Below are 16 titanium-doped crystals that contain carbon. For each one, the table shows the change in volume per atom and distance to the site's neighbours that come out of our PET-OMat-S calculations in UPET.

| crystal | crystal structure | defect | change in volume (%) | mean distance to neighbours (Å) |
|---|---|---|---|---|
| YC2 | Immm | Ti-doped, +1% biaxial strain in the (100) plane, cell of 24 atoms | -2.179 | 2.518 |
| CrMoCN | P3m1 | Ti-doped, cell of 36 atoms | -0.081 | 2.160 |
| Nb2C | CdI2 type | Ti-doped, cell of 27 atoms | -0.453 | 2.165 |
| HfNbW2C3 | R3m | Ti-doped, cell of 28 atoms | -0.336 | 2.148 |
| Zr3HfCN3 | Amm2 | Ti-doped, cell of 32 atoms | -0.897 | 2.262 |
| TaNbC2 | P-6m2 | Ti-doped, cell of 32 atoms | -0.569 | 2.135 |
| NbC | I4/mmm | Ti-doped, +0.75% biaxial strain in the (001) plane, cell of 32 atoms | -0.293 | 2.217 |
| ZrHf2BC2 | P3m1 | Ti-doped, cell of 24 atoms | -1.727 | 2.315 |
| ZrHfC2 | P4/mmm | Ti-doped, cell of 32 atoms | -1.267 | 2.280 |
| ZrCdSeC | P3m1 | Ti-doped, cell of 36 atoms | -0.907 | 1.819 |
| HfTaNbC3 | P-3m1 | Ti-doped, cell of 36 atoms | -0.966 | 2.244 |
| Hf4CN3 | Cmmm | Ti-doped, cell of 32 atoms | -0.918 | 2.260 |
| ScTaC2 | R-3m | Ti-doped, cell of 28 atoms | -0.415 | 2.222 |
| Hf5VC2N4 | Cm | Ti-doped, cell of 36 atoms | -0.634 | 2.232 |
| Nb2Cr2CN | P4mm | Ti-doped, cell of 24 atoms | 1.551 | 2.082 |
| ZrHfCN | R3m | Ti-doped, cell of 28 atoms | -1.355 | 2.278 |

If we compare any two crystals, the one with the larger change in volume per atom most often has the smaller distance to the site's neighbours. Ti-doped NbC breaks this: its change in volume per atom is -0.293 % against -0.907 % for Ti-doped ZrCdSeC, so it has the larger change in volume per atom, yet its distance to the site's neighbours of 2.217 Å is larger than the 1.819 Å of Ti-doped ZrCdSeC.

Compare Ti-doped ZrCdSeC and Ti-doped Hf4CN3. Their change in volume per atom is nearly equal (-0.907 % and -0.918 %), while their distance to the site's neighbours is clearly apart (1.819 Å and 2.260 Å). The change in volume per atom runs from -2.179 % for Ti-doped YC2 up to 1.551 % for Ti-doped Nb2Cr2CN.